# A table of crystals of space group Fm-3m that contain tungsten with entropy at 298 K and lattice parameter a

We ran PBEsol in VASP on 9 crystals of space group Fm-3m that contain tungsten. What came out is the entropy at 298 K and lattice parameter a you see in the table.

```
crystal  entropy at 298 K (J/(K·mol of atoms))   a (Å)
NbW3                                        31  6.3572
CrW3                                        31  6.1698
Nb3W                                        33  6.4651
WMo3                                        30  6.2744
W3Mo                                        32  6.2988
Ta3W                                        38  6.4883
V3W                                         29  6.0180
KW3                                         42  6.5207
Cr3W                                        25  5.8260
```

Now compare the lattice parameter a with the entropy at 298 K. A larger lattice parameter a mostly comes with a higher entropy at 298 K. But look at NbW3 and W3Mo. NbW3 has the larger lattice parameter a, 6.3572 Å against 6.2988 Å. Yet its entropy at 298 K is lower: 31 J/(K·mol of atoms) against 32 J/(K·mol of atoms). Follow one element down its group: V3W 29 J/(K·mol of atoms), Nb3W 33 J/(K·mol of atoms), Ta3W 38 J/(K·mol of atoms). The entropy at 298 K increases at every step. Which crystal has the highest entropy at 298 K? That's KW3, at 42 J/(K·mol of atoms). The lowest belongs to Cr3W, at 25 J/(K·mol of atoms).